Density, effective hole mass, mean nearest-neighbour distance and effective electron mass computed for crystals that contain oxygen

Listed below are 14 crystals that contain oxygen with their density, effective hole mass, mean nearest-neighbour distance and effective electron mass, as calculated with r2SCAN+D3(BJ) in VASP.

```json
[
  {"crystal": "BiClO (P4/nmm)", "density (g/cm³)": 7.8, "hole mass (mₑ)": 1.047, "mean nearest-neighbour distance (Å)": 2.5582, "electron mass (mₑ)": 0.36},
  {"crystal": "BiIO (Pnma)", "density (g/cm³)": 7.6, "hole mass (mₑ)": 0.793, "mean nearest-neighbour distance (Å)": 2.5077, "electron mass (mₑ)": 0.49},
  {"crystal": "PbO (P4/nmm)", "density (g/cm³)": 9.4, "hole mass (mₑ)": 2.812, "mean nearest-neighbour distance (Å)": 2.3143, "electron mass (mₑ)": 0.33},
  {"crystal": "Sb2S2O (C2/m)", "density (g/cm³)": 4.9, "hole mass (mₑ)": 1.413, "mean nearest-neighbour distance (Å)": 2.2847, "electron mass (mₑ)": 0.39},
  {"crystal": "Li2Bi2SO3 (Imm2)", "density (g/cm³)": 5.7, "hole mass (mₑ)": 1.001, "mean nearest-neighbour distance (Å)": 2.2347, "electron mass (mₑ)": 1.22},
  {"crystal": "CdSnO2 (P4mm)", "density (g/cm³)": 6.5, "hole mass (mₑ)": 0.734, "mean nearest-neighbour distance (Å)": 2.1854, "electron mass (mₑ)": 0.34},
  {"crystal": "ZnCdSn2O4 (P4mm)", "density (g/cm³)": 6.7, "hole mass (mₑ)": 0.586, "mean nearest-neighbour distance (Å)": 2.1336, "electron mass (mₑ)": 0.39},
  {"crystal": "MgSn3O4 (Pmm2)", "density (g/cm³)": 5.4, "hole mass (mₑ)": 0.588, "mean nearest-neighbour distance (Å)": 2.0935, "electron mass (mₑ)": 0.41},
  {"crystal": "MgZnSn2O6 (R3)", "density (g/cm³)": 6.3, "hole mass (mₑ)": 2.042, "mean nearest-neighbour distance (Å)": 2.0201, "electron mass (mₑ)": 0.26},
  {"crystal": "Hg2TeO4 (P2/c)", "density (g/cm³)": 7.5, "hole mass (mₑ)": 0.743, "mean nearest-neighbour distance (Å)": 1.9611, "electron mass (mₑ)": 0.22},
  {"crystal": "Li2TeO3 (Cmm2)", "density (g/cm³)": 3.7, "hole mass (mₑ)": 1.268, "mean nearest-neighbour distance (Å)": 1.8959, "electron mass (mₑ)": 0.81},
  {"crystal": "BaP2H4O4 (Ccce)", "density (g/cm³)": 3.1, "hole mass (mₑ)": 1.512, "mean nearest-neighbour distance (Å)": 1.5668, "electron mass (mₑ)": 0.72},
  {"crystal": "Ag2C2SN2O (Pm)", "density (g/cm³)": 4.0, "hole mass (mₑ)": 0.811, "mean nearest-neighbour distance (Å)": 1.4776, "electron mass (mₑ)": 0.69},
  {"crystal": "ZnCdH4O4 (P2/m)", "density (g/cm³)": 4.6, "hole mass (mₑ)": 1.214, "mean nearest-neighbour distance (Å)": 1.2123, "electron mass (mₑ)": 0.34}
]
```

- A larger mean nearest-neighbour distance mostly went together with a higher density.
- Compared with Hg2TeO4, Sb2S2O had a larger mean nearest-neighbour distance, 2.2847 Å against 1.9611 Å, but a lower density, 4.9 g/cm³ against 7.5 g/cm³, contrary to the tendency.
- Although the mean nearest-neighbour distance of PbO (2.3143 Å) was close to that of Sb2S2O (2.2847 Å), the density differed markedly between them, 9.4 g/cm³ against 4.9 g/cm³.